This table gives calculated values, not measured ones: the band gaps of 10 crystals that contain lead, obtained with PBEsol in GPAW 26.7.0. All calculations use structures relaxed beforehand with PBE. The mean atomic mass column derives from the formula of each crystal, not from the calculations.

\begin{tabular}{lrrr}
\hline
crystal & structure & mean atomic mass (u) & band gap (eV) \\
\hline
Hf2PbC & P6\_3/mmc & 144.0 & 0.0 \\
Pd5SnPb & R3m & 122.6 & 0.0 \\
CdPbTe2 & Pmn2\_1 & 143.7 & 0.5 \\
SrAl4PbTe8 & P422 & 101.7 & 1.4 \\
GePbSe4 & Cmmm & 99.3 & 0.0 \\
TaAlPb2O6 & P4/mmm & 71.8 & 1.5 \\
Sr2HfPbO6 & P4/m & 65.7 & 1.3 \\
Zn2PbAsP & P4mm & 88.8 & 0.0 \\
ZrTiPb2O6 & R3m & 64.9 & 2.6 \\
BaTi2PbO6 & Fm-3m & 53.6 & 1.8 \\
\hline
\end{tabular}

- For the 4 crystals that contain oxygen, the mean band gap comes to 1.8 eV. The remaining crystals average 0.3 eV.
- The table shows a tendency for the mean atomic mass to decrease as the band gap increases.
- Counter to this tendency, the mean atomic mass of CdPbTe2 (143.7 u) is higher than that of GePbSe4 (99.3 u), even though the band gap of CdPbTe2 is larger (0.5 eV vs 0.0 eV).
- Another exception involves SrAl4PbTe8 and Zn2PbAsP. The band gap of SrAl4PbTe8 is larger than that of Zn2PbAsP, at 1.4 eV versus 0.0 eV, but its mean atomic mass of 101.7 u is higher than the 88.8 u of Zn2PbAsP.

PBEsol usually gives band gaps below the measured values.